## Calculated transverse speed of sound and minimum optical phonon frequency for crystals of space group P-3m1

For 11 crystals of space group P-3m1, transverse speed of sound and minimum optical phonon frequency were calculated with PBE in VASP. The table sums up what came out.

```
crystal    transverse speed of sound (km/s)  min. optical phonon at Γ (cm⁻¹)
CsNaI2                                  1.2                             42.3
AlAgTe2                                 1.3                             43.6
MnCdS2                                  2.1                             61.2
SiSn                                    2.1                             51.4
Nb2Mn                                   2.7                            194.7
Sr2CaO3                                 3.7                             93.7
Li2SnN2                                 4.1                            240.1
YScInN3                                 4.2                             70.3
Sc2GaN3                                 4.5                            108.8
YScAl2O6                                4.7                            119.3
ScAl2GaO6                               4.8                            113.2
```

The highest minimum optical phonon frequency in the table belongs to Li2SnN2, at 240.1 cm⁻¹, and the lowest to CsNaI2, at 42.3 cm⁻¹. In most cases a higher minimum optical phonon frequency goes along with a higher transverse speed of sound. Nb2Mn and YScInN3 are a case where it does not hold. Nb2Mn has 194.7 cm⁻¹ for minimum optical phonon frequency and YScInN3 has 70.3 cm⁻¹, yet the transverse speed of sound of Nb2Mn is lower, at 2.7 km/s against 4.2 km/s. The same kind of exception shows up for Li2SnN2 and ScAl2GaO6. Although Li2SnN2 has the higher minimum optical phonon frequency of the two (240.1 cm⁻¹ vs. 113.2 cm⁻¹), its transverse speed of sound of 4.1 km/s is lower than the 4.8 km/s of ScAl2GaO6. Whether all of these crystals can be made is not something these calculations reveal, and some of them have only been described on paper.